### Net spin moments per atom of selected crystals that contain yttrium

For 15 crystals that contain yttrium I calculated net spin moments per atom with PBE. The runs were done in FLEUR MaX-R8.1, and the results are in the table. Before these calculations, all crystal structures were relaxed with PBEsol. Unlike the other columns, mean atomic mass follows from the formula and was not calculated.

| crystal | structure | mean atomic mass (u) | net moment per atom (μB) |
|---|---|---|---|
| YTiAl2O6 | I-42m | 29 | 0.1 |
| YMnSi | P4/nmm | 57 | 0.6 |
| YNbFe4 | F-43m | 68 | 1.0 |
| GdYO3 | P3m1 | 59 | 1.4 |
| YMnGa | P4/nmm | 71 | 0.8 |
| YCoNi4 | Cmmm | 64 | 0.4 |
| HoY3N4 | Pm-3m | 61 | 0.5 |
| Ho3YN4 | Pm-3m | 80 | 1.5 |
| CaY2CrO6 | R-3 | 37 | 0.2 |
| TbYGa4 | P6/mmm | 88 | 1.0 |
| CeY2H9 | P-3m1 | 27 | 0.1 |
| YZrFe4 | F-43m | 67 | 1.0 |
| YFe2 | P6_3/mmc | 67 | 1.0 |
| Gd2YO2 | I4/mmm | 87 | 2.9 |
| LaGd2YO6 | P3m1 | 64 | 1.4 |

For the 3 entries that contain gadolinium, the average net spin moment per atom comes to 1.9 μB, and for the remainder to 0.7 μB. As a rule, net spin moment per atom and mean atomic mass go up together here: a larger net spin moment per atom mostly comes with a higher mean atomic mass. GdYO3 goes against this: its net spin moment per atom is larger than that of YMnGa (1.4 μB against 0.8 μB), yet its mean atomic mass is lower (59 u against 71 u).